Table of density of states near the Fermi level, mean nearest-neighbour distance and surface energy for films with (100) faces that contain germanium

Each row gives the calculated density of states near the Fermi level, mean nearest-neighbour distance and surface energy for one of 6 films with (100) faces that contain germanium. The calculations used PBEsol, run in the unnamed code.

| crystal | crystal structure | film | DOS within 0.2 eV of the Fermi level (states/eV per atom) | mean nearest-neighbour distance (Å) | surface energy (J/m²) |
|---|---|---|---|---|---|
| Zr2SiGe(100) | Pmn2_1 | 9.6 Å | 0.39 | 2.589 | 1.9 |
| NiPdGe(100) | Pmn2_1 | 5.9 Å | 0.63 | 2.403 | 1.6 |
| PdRuGe2(100) | P2_1 | 14.5 Å | 0.31 | 2.503 | 1.1 |
| GeSn2C(100) | Pmn2_1 | 5.8 Å | 0.64 | 2.289 | 1.0 |
| NiPtGe(100) | Pmmn | 9.8 Å | 0.55 | 2.353 | 1.4 |
| Zr2TaGe2(100) | P4/mbm | 10.4 Å | 0.84 | 2.661 | 2.5 |

At the two ends of the range in mean nearest-neighbour distance stand Zr2TaGe2(100), with 2.661 Å, and GeSn2C(100), with 2.289 Å. A higher surface energy generally goes with a larger mean nearest-neighbour distance. The trend does not hold for NiPdGe(100) against PdRuGe2(100). Although NiPdGe(100) has a higher surface energy, 1.6 J/m² compared with 1.1 J/m², its mean nearest-neighbour distance of 2.403 Å is smaller than the 2.503 Å of PdRuGe2(100).